### Calculated density and volume per atom of crystals that contain nitrogen

Listed here are 7 crystals that contain nitrogen with their density and volume per atom. The values were calculated with revPBE+D3(BJ), using GPAW. Mean atomic masses are derived from the formulae, not from the calculations.

| crystal | mean atomic mass (u) | density (g/cm³) | volume per atom (Å³) |
|---|---|---|---|
| Ga2SbN (P3m1) | 68.8 | 6.024 | 18.97 |
| GaIn3AsN3 (Amm2) | 66.4 | 6.373 | 17.30 |
| Ga2AsN (P3m1) | 57.1 | 5.599 | 16.93 |
| Ga4P3N (P-4m2) | 48.2 | 4.461 | 17.95 |
| Ga2PN (P3m1) | 46.1 | 4.816 | 15.90 |
| Al3InN4 (P3m1) | 31.5 | 4.502 | 11.61 |
| InB3N4 (P3m1) | 25.4 | 5.386 | 7.83 |

Crystals with a higher mean atomic mass tend to have a larger volume per atom as well, although the relation is not strict. The tendency does not hold for GaIn3AsN3 and Ga4P3N. With a mean atomic mass of 66.4 u, GaIn3AsN3 exceeds Ga4P3N (48.2 u), while its volume per atom of 17.30 Å³ is smaller than the 17.95 Å³ of Ga4P3N. Crystals that contain indium, 3 in number, show a mean volume per atom of 12.25 Å³, compared with 17.44 Å³ for the rest.